For each of 7 crystals with the cubic Laves structure, the file records the lattice parameter a and maximum zone-centre phonon frequency without LO shift as calculated with PBE using the unnamed plane-wave code.

<table>
<tr><th>crystal</th><th>a (Å)</th><th>max. phonon at Γ, no LO shift (cm⁻¹)</th></tr>
<tr><td>HfNi2</td><td>6.9316</td><td>341.53</td></tr>
<tr><td>V2Mo</td><td>7.0086</td><td>434.87</td></tr>
<tr><td>HfCr2</td><td>7.0920</td><td>344.27</td></tr>
<tr><td>TaV2</td><td>7.1325</td><td>358.44</td></tr>
<tr><td>CaRh2</td><td>7.5633</td><td>250.61</td></tr>
<tr><td>HfW2</td><td>7.6188</td><td>262.73</td></tr>
<tr><td>HfTa2</td><td>7.8433</td><td>226.84</td></tr>
</table>

As a rule, though not without exception, a larger lattice parameter a is accompanied by a lower maximum zone-centre phonon frequency without LO shift in this set. The trend does not hold for TaV2 and HfNi2. Although TaV2 has the larger lattice parameter a of the two (7.1325 Å versus 6.9316 Å), its maximum zone-centre phonon frequency without LO shift of 358.44 cm⁻¹ is higher than that of HfNi2 (341.53 cm⁻¹).